**Crystals that contain rubidium compared by volume per atom and maximum atomic spin moment**

We calculate the volume per atom and maximum atomic spin moment of 10 crystals that contain rubidium. We use PBE+U and run the calculations in VASP. The table below shows the results. No calculation gives the mean atomic mass. We take it from the formula.

| crystal | mean atomic mass (u) | volume per atom (Å³) | max. spin moment of an atom (μB) |
|---|---|---|---|
| Rb4MnO3 (P-1) | 55.60 | 25.29 | 4.43 |
| Rb4Mn3O6 (P-1) | 46.36 | 20.98 | 3.72 |
| Rb2Mn3O7 (P-42_1m) | 37.31 | 18.58 | 4.48 |
| RbMn2F5 (Imma) | 36.29 | 17.69 | 4.67 |
| RbKCrF5 (C2/m) | 33.94 | 16.67 | 2.90 |
| RbGdZnF6 (P2_1/m) | 46.90 | 16.43 | 6.84 |
| Rb2MnNiF6 (R3m) | 39.86 | 16.16 | 4.66 |
| RbNbV3O9 (Pmn2_1) | 33.94 | 13.38 | 1.08 |
| Rb2Mn8O17 (C2/m) | 32.68 | 13.24 | 3.43 |
| Rb2YV5O15 (Cmmm) | 32.81 | 12.07 | 0.00 |

- The table shows a trend. The mean atomic mass is usually higher in crystals whose maximum atomic spin moment is larger.
- An exception is RbMn2F5 against Rb4MnO3. Its maximum atomic spin moment is larger (4.67 μB against 4.43 μB), yet its mean atomic mass is lower (36.29 u against 55.60 u).
- Rb2YV5O15 shows the smallest maximum atomic spin moment, 0.00 μB. RbGdZnF6 shows the largest, 6.84 μB.